The table below lists the densities of states near the Fermi level of 16 crystals that contain titanium, calculated with HSE06 in the unnamed plane-wave code. Unlike the other columns, the mean atomic mass is taken from the formula rather than from the calculations.

| crystal | DOS within 0.2 eV of the Fermi level (states/eV per atom) | mean atomic mass (u) |
|---|---|---|
| ZrTi2C (Cmmm) | 0.55 | 50 |
| TiVC (P4/nmm) | 0.48 | 37 |
| Ti4ZnPbN2 (P-6m2) | 0.45 | 62 |
| TiAl2 (Cmcm) | 0.44 | 34 |
| ZrTi2O (Cmmm) | 0.42 | 51 |
| Ti2N (rutile) | 0.34 | 37 |
| TiCu2 (Cmcm) | 0.32 | 58 |
| TiVN (P4/nmm) | 0.32 | 38 |
| TiVAs (P4/nmm) | 0.29 | 58 |
| ZrTi2N (Cmmm) | 0.29 | 50 |
| TiSi (Pnma) | 0.20 | 38 |
| TiSi2 (Cmcm) | 0.19 | 35 |
| Ti4C3N (Pm-3m) | 0.16 | 30 |
| Ba2TiRuO6 (P4/mmm) | 0.09 | 52 |
| TiO (P-62m) | 0.06 | 32 |
| BaTiSe3 (P4mm) | 0.04 | 84 |

No clear relation between mean atomic mass and density of states near the Fermi level is seen in this table. The lowest density of states near the Fermi level is obtained for BaTiSe3 (0.04 states/eV per atom) and the highest density of states near the Fermi level for ZrTi2C (0.55 states/eV per atom).